### Crystals that contain cadmium: longitudinal speed of sound and transverse speed of sound

This table gives calculated values of the longitudinal speed of sound and transverse speed of sound for 9 crystals that contain cadmium, obtained with Stillinger-Weber in LAMMPS 22 Jul 2025.

```
crystal       structure  longitudinal speed of sound (km/s)  transverse speed of sound (km/s)
Cd3HgTeSeS2        Amm2                                 3.9                             2.132
Cd7Se2S5          I-4m2                                 4.6                             2.733
Zn3Cd3Te4SeS         Pm                                 4.0                             2.118
Cd2Hg3Te4Se          Cm                                 3.1                             1.559
CdZnS2              R3m                                 5.4                             2.913
Zn3Cd2SeS4           Cm                                 5.0                             2.715
ZnCd2Te3             C2                                 3.5                             1.867
ZnCd2HgS4         P-4m2                                 4.5                             2.424
Cd4TeSeS2          P3m1                                 4.2                             2.371
```

CdZnS2 has the highest transverse speed of sound in the table (2.913 km/s). The lowest transverse speed of sound is found for Cd2Hg3Te4Se (1.559 km/s). Sorted by longitudinal speed of sound, the crystals fall roughly into the same order by transverse speed of sound. A higher longitudinal speed of sound usually comes with a higher transverse speed of sound.

Compare Zn3Cd3Te4SeS (longitudinal speed of sound 4.0 km/s, transverse speed of sound 2.118 km/s) with Cd3HgTeSeS2 (longitudinal speed of sound 3.9 km/s, transverse speed of sound 2.132 km/s). The longitudinal speed of sound is higher for Zn3Cd3Te4SeS, but the transverse speed of sound is lower, contrary to the tendency. The 5 crystals that contain tellurium have a mean transverse speed of sound of 2.009 km/s. For the others the mean is 2.696 km/s.